The values of band gaps shown here for 13 crystals that contain cadmium were obtained from calculations with HSE06, run in VASP. The crystal structures used here had been relaxed beforehand with PBE. The mean atomic mass in the table comes from the formula of each crystal rather than from the calculations.

```
crystal,structure,mean atomic mass (u),band gap (eV)
HfCdO3,R32,68,3.81
Mg3ZnCdO5,P2/m,33,3.62
TiCd2O4,Pbam,48,2.93
BeCdTeSe,P3m1,82,2.09
Cd2SeS,R3m,84,1.60
Cd3SnSe2S2,P3m1,85,1.57
Y2CdSe4,spinel,87,1.52
Cd4TeSe3,P-43m,102,1.32
Li2ZnCdAs2,P-4m2,57,0.97
Cd5HgTeSe2S3,Pm,95,0.92
Cd3TeSeS,P3m1,96,0.82
CdPbTe2,R-3m,144,0.29
CdTe,NiAs type,120,0.00
```

In band gap, the table spans from CdTe, at 0.00 eV, up to HfCdO3, at 3.81 eV. There is a general tendency for a larger band gap to go with a lower mean atomic mass. The comparison of Cd2SeS with Li2ZnCdAs2 runs against the tendency: the band gap of Cd2SeS is larger (1.60 eV against 0.97 eV), whereas its mean atomic mass is higher (84 u against 57 u).

Whether every crystal considered here can be made is not something these calculations can establish, and some exist only on paper.